### Computed values of defect formation energy and maximum gap near the Fermi level for point defects in crystals that contain oxygen

This entry records calculated defect formation energy and maximum gap near the Fermi level for 11 point defects in crystals that contain oxygen. All values were obtained with r2SCAN as implemented in VASP 6.6.1.

```
crystal	crystal structure	defect	defect formation energy (eV)	max. gap near the Fermi level (eV)
LuVO4	I4_1/amd	V vacancy, cell of 35 atoms	17.2	1.5
HfTiO4	P2_1/m	Ti vacancy, cell of 23 atoms	13.4	2.7
BaSr2Ti3O9	P-3m1	Sr vacancy, cell of 29 atoms	9.8	2.4
MgO	wurtzite	O interstitial, cell of 37 atoms	7.3	4.1
NbAlO4	Pbcn	O vacancy (next to 1 Al and 2 Nb), cell of 47 atoms	6.6	2.6
Al2Ga2SnO8	C2/m	O vacancy (site 3 of 4), cell of 38 atoms	6.4	2.4
Na2Sb4O11	R-3c	Na vacancy, cell of 33 atoms	5.8	1.6
AlGa2InO6	Cm	In-on-Ga antisite (site 2 of 2), cell of 30 atoms	0.9	2.6
WO3	P4/ncc	O vacancy (next to 1 W), cell of 31 atoms	0.6	1.7
Au2O	Pn-3m	Au vacancy, cell of 23 atoms	0.0	0.4
SiGe3O8	P2/m	Si-on-Ge antisite (site 2 of 2), cell of 48 atoms	-3.1	3.2
```

Within this set, the defect formation energy shows no evident dependence on the maximum gap near the Fermi level. The O interstitial in MgO shows the largest maximum gap near the Fermi level, 4.1 eV, whereas the Au vacancy in Au2O shows the smallest, 0.4 eV. The defects are neutral, and their energies refer to atoms exchanged with the pure elements.